Crystals of space group P4mm that contain ruthenium compared by formation energy, lattice parameter a and density of states near the Fermi level

Below you'll find formation energy, lattice parameter a and density of states near the Fermi level for 7 crystals of space group P4mm that contain ruthenium. These are calculated values (r2SCAN+rVV10, run in the unnamed plane-wave code). The mean atomic mass column comes straight from the formula, not from the calculations.

```
crystal    formation energy (eV/atom)  a (Å)  DOS within 0.2 eV of the Fermi level (states/eV per atom)  mean atomic mass (u)
ZrTaNbRu3                      −0.424  3.118                                                        0.8                   111
TaNbRu3W                       −0.126  2.981                                                        0.8                   127
HfTaNbRu3                      −0.473  3.121                                                        0.8                   126
TiTaNbRu3                      −0.492  3.059                                                        0.7                   104
Al3NiPtRu                      −0.837  3.025                                                        0.3                    73
Al3NiRhRu                      −0.873  2.971                                                        0.3                    57
Al3NiIrRu                      −0.836  2.974                                                        0.2                    72
```

HfTaNbRu3 has the largest lattice parameter a in the table (3.121 Å), and Al3NiRhRu has the smallest lattice parameter a (2.971 Å). Broadly, the crystals with a larger lattice parameter a are the ones with a higher density of states near the Fermi level, though there are exceptions. One exception is TiTaNbRu3 compared with TaNbRu3W: the lattice parameter a of TiTaNbRu3 is larger (3.059 Å against 2.981 Å), but its density of states near the Fermi level is lower, at 0.7 states/eV per atom against 0.8 states/eV per atom.